### Crystals of space group P6/mmm that contain germanium: density, formation energy and lattice parameter a

The table lists the density, formation energy and lattice parameter a of 6 crystals of space group P6/mmm that contain germanium, calculated with SevenNet-0 in SevenNet. Unlike the other columns, the mean atomic mass is taken from the formula.

```
crystal   density (g/cm³)  formation energy (eV/atom)  mean atomic mass (u)  a (Å)
FeGe                  7.4                       −0.19                    64   4.98
TaCo6Ge6              9.5                       −0.24                    75   5.03
HfCo6Ge6              9.3                       −0.35                    74   5.06
ZrCo6Ge6              8.4                       −0.36                    68   5.06
Mn3ZnGe2              7.0                       −0.03                    63   5.13
Mn3CdGe2              7.1                        0.00                    70   5.52
```

- Where the density is higher, the mean atomic mass is usually higher too.
- FeGe goes against this: its density is higher than that of Mn3CdGe2 (7.4 g/cm³ against 7.1 g/cm³), yet its mean atomic mass is lower (64 u against 70 u).
- Mn3CdGe2 has the heavier atoms, yet it is less dense than FeGe. Each atom occupies 16.543 Å³, against 14.413 Å³ in FeGe, and that difference in volume decides the density.